### Computed minimum direct gaps of crystals of space group C2/m that contain oxygen

For 10 crystals of space group C2/m that contain oxygen, the table gives the minimum direct gaps. The values come from calculations with PBEsol, carried out in GPAW. The crystal structures had been relaxed beforehand with a different method, PBE. Unlike the other columns, the mean atomic mass requires no calculation beyond the formula.

| crystal | minimum direct gap (eV) | mean atomic mass (u) |
|---|---|---|
| Ba2TaBiO6 | 2.471 | 76 |
| Hf2In2O7 | 2.517 | 64 |
| HfSnO4 | 2.783 | 60 |
| HfSn3O8 | 1.618 | 55 |
| Sr2TaGaO6 | 3.991 | 52 |
| GeSn3O8 | 0.552 | 46 |
| BaTi2O5 | 2.389 | 39 |
| V2Zn2O7 | 2.433 | 31 |
| AlGaO3 | 3.000 | 29 |
| Mg2As2O7 | 3.039 | 28 |

Among these crystals, Sr2TaGaO6 reaches the largest minimum direct gap. The crystal with the smallest minimum direct gap is GeSn3O8. The minimum direct gap and the mean atomic mass show no clear relation in this table. For the 3 crystals that contain tin, the mean minimum direct gap is 1.651 eV. It is 2.834 eV for all other crystals.